### Minimum direct gaps of crystals that contain zirconium

For 12 crystals that contain zirconium, the minimum direct gaps were calculated with AM05, using SIESTA, and are listed in the table. Before these calculations, all structures were relaxed with PBE. The mean atomic mass comes from the formula of each crystal rather than from the calculations.

| crystal | structure | minimum direct gap (eV) | mean atomic mass (u) |
|---|---|---|---|
| Zr3HfS8 | I-42m | 1.0 | 59 |
| ZrTiPb2O6 | P4/mmm | 1.7 | 65 |
| PbZrO3 | Amm2 | 2.9 | 69 |
| ZrHf2TiO8 | P-42m | 3.3 | 52 |
| Zr3HfO8 | Immm | 3.5 | 48 |
| Sr2ZrO4 | Pbam | 3.5 | 47 |
| ZrHf2GeO8 | P-42m | 3.8 | 54 |
| Y2ZrHfO7 | Cm | 3.8 | 51 |
| Zr3HfO8 | P-4m2 | 4.0 | 48 |
| ZrHfO4 | P-4m2 | 4.2 | 56 |
| ZrHfSi2O8 | I-4m2 | 4.8 | 38 |
| ZrSi2O6 | C222 | 5.3 | 27 |

As a rule, the mean atomic mass is lower where the minimum direct gap is larger, though the trend is not strict. One exception is ZrHfO4. Its minimum direct gap of 4.2 eV is larger than the 3.5 eV of Zr3HfO8 (Immm), but its mean atomic mass, 56 u, is higher than that of Zr3HfO8 (Immm), 48 u. At 5.3 eV, the minimum direct gap of ZrSi2O6 is the largest in the set. At the other end is Zr3HfS8, with 1.0 eV.